# Films that contain cobalt: density of states near the Fermi level and maximum atomic spin moment

For 10 films that contain cobalt, the density of states near the Fermi level and maximum atomic spin moment were calculated with r2SCAN. The calculations were run in VASP, and the results are collected in the table. Prior to these calculations, the structures were relaxed with PBEsol.

```json
[
  {"crystal": "Ti4Co5Si6(110)", "crystal structure": "–", "film": "9 Å, Ti at the surface", "DOS within 0.2 eV of the Fermi level (states/eV per atom)": 0.43, "max. spin moment of an atom (μB)": 0.061},
  {"crystal": "CaCo2P2(100)", "crystal structure": "I4/mmm", "film": "7.6 Å", "DOS within 0.2 eV of the Fermi level (states/eV per atom)": 0.48, "max. spin moment of an atom (μB)": 0.001},
  {"crystal": "CoPdGe(100)", "crystal structure": "P4/nmm", "film": "8.9 Å", "DOS within 0.2 eV of the Fermi level (states/eV per atom)": 0.49, "max. spin moment of an atom (μB)": 1.724},
  {"crystal": "TaCo3(0001)", "crystal structure": "R-3m", "film": "16.4 Å", "DOS within 0.2 eV of the Fermi level (states/eV per atom)": 0.55, "max. spin moment of an atom (μB)": 1.352},
  {"crystal": "CaCo2As2(101)", "crystal structure": "–", "film": "11 Å, As at the surface", "DOS within 0.2 eV of the Fermi level (states/eV per atom)": 0.65, "max. spin moment of an atom (μB)": 0.943},
  {"crystal": "Co5Ru(100)", "crystal structure": "C2/m", "film": "18.3 Å", "DOS within 0.2 eV of the Fermi level (states/eV per atom)": 0.78, "max. spin moment of an atom (μB)": 1.968},
  {"crystal": "Co3Pd(100)", "crystal structure": "Imm2", "film": "6.4 Å", "DOS within 0.2 eV of the Fermi level (states/eV per atom)": 0.85, "max. spin moment of an atom (μB)": 2.121},
  {"crystal": "CoRh(001)", "crystal structure": "C2/m", "film": "8.6 Å", "DOS within 0.2 eV of the Fermi level (states/eV per atom)": 0.94, "max. spin moment of an atom (μB)": 2.162},
  {"crystal": "Co2NiCu2(001)", "crystal structure": "Immm", "film": "6.2 Å", "DOS within 0.2 eV of the Fermi level (states/eV per atom)": 0.96, "max. spin moment of an atom (μB)": 2.027},
  {"crystal": "CoRu(11-20)", "crystal structure": "R-3m", "film": "6.4 Å", "DOS within 0.2 eV of the Fermi level (states/eV per atom)": 1.16, "max. spin moment of an atom (μB)": 1.925}
]
```

Among the listed crystals, the density of states near the Fermi level is highest for CoRu(11-20), at 1.16 states/eV per atom, and lowest for Ti4Co5Si6(110), at 0.43 states/eV per atom. When the crystals are compared by maximum atomic spin moment, those with the larger values are mostly found to have a higher density of states near the Fermi level too. This does not hold for every pair. Co3Pd(100) has a larger maximum atomic spin moment than CoRu(11-20) (2.121 μB against 1.925 μB), but a lower density of states near the Fermi level (0.85 states/eV per atom against 1.16 states/eV per atom).